Calculated distance to the site's neighbours and change in volume per atom for point defects in crystals that contain oxygen

This table collects calculated distance to the site's neighbours and change in volume per atom for 16 point defects in crystals that contain oxygen. The method throughout is PBEsol, and the program is the unnamed code.

```
crystal,crystal structure,defect,mean distance to neighbours (Å),change in volume (%)
BaCu2O2,I4_1/amd,"Zn-doped, cell of 30 atoms",1.8808,1.15
BiVO4,I4_1/a,12.5% Cl,2.3691,14.02
SiO2,P3_221,"Mg-doped, cell of 27 atoms",1.9136,9.28
TiO2,I4_1/amd,12.5% H,2.0071,-0.02
Sr3V2O8,R-3m,8.33% In,2.7194,-0.37
Mg2ZnO3,P-3m1,"Cu-doped, cell of 36 atoms",2.0511,-0.15
SnO2,rutile,12.5% As,2.3753,15.68
PbO2,Pa-3,6.25% Ge,1.9436,-2.54
LaVO4,I4_1/amd,"W-doped, cell of 36 atoms",1.7799,1.34
WO3,P-42_1m,4.17% F,1.9907,-0.10
Na2La2Si3O10,I4/mmm,5% F,1.7693,0.85
MgZnO2,R3m,25% Al,1.8162,0.03
CdO,rock salt,12.5% As,2.5333,8.65
MgCu2O3,Pmmn,8.33% F,2.1621,2.26
Ga2O3,C2/m,"Cu-doped, cell of 30 atoms",1.8762,0.22
GeO2,P3_221,5.56% F,1.9365,2.84
```

Of the crystals listed, SnO2 with 12.5% As has the largest change in volume per atom, at 15.68 %, and PbO2 with 6.25% Ge has the smallest change in volume per atom, at -2.54 %. Knowing the distance to the site's neighbours of a crystal here tells one little about its change in volume per atom. Mg-doped SiO2 and PbO2 with 6.25% Ge have nearly the same distance to the site's neighbours (1.9136 Å and 1.9436 Å), but clearly different changes in volume per atom: 9.28 % and -2.54 %.